We ran PBEsol calculations in the unnamed code for 8 point defects in crystals that contain indium. The table gives the resulting substitution energy and distance to the site's neighbours for each of them.

| crystal | crystal structure | defect | substitution energy (eV) | mean distance to neighbours (Å) |
|---|---|---|---|---|
| In4CuAg3Te8 | P-4 | Tl-doped, cell of 32 atoms | 0.63 | 2.8817 |
| Ga5In2P7 | Imm2 | Pb-doped, cell of 28 atoms | 1.58 | 2.6700 |
| Al3Ga2InAs3P3 | Cm | Sn-doped, cell of 36 atoms | 2.12 | 2.6136 |
| GaInSb2 | P1 | As-doped, cell of 36 atoms | −0.20 | 2.5843 |
| In2AsN | R3m | Cd-doped, cell of 28 atoms | 0.26 | 2.3791 |
| Al2InN3 | Cm | S-doped, cell of 36 atoms | 2.77 | 2.2979 |
| YSc2InN4 | I-4m2 | Ge-doped, −0.75% biaxial strain in the (001) plane, cell of 40 atoms | 0.93 | 2.2562 |
| InGaZnO4 | R3m | Fe-doped, cell of 28 atoms | 1.36 | 1.9644 |

The highest substitution energy in the table belongs to S-doped Al2InN3, with 2.77 eV, and the lowest to As-doped GaInSb2, with −0.20 eV. If you sort the crystals by distance to the site's neighbours, the substitution energy does not rise or fall in any clear pattern. Compare Sn-doped Al3Ga2InAs3P3 and As-doped GaInSb2: with a distance to the site's neighbours of 2.6136 Å and 2.5843 Å, they are very close, yet the substitution energy is 2.12 eV for one and −0.20 eV for the other. The defects are neutral, and their energies are given for atoms exchanged with the pure elements.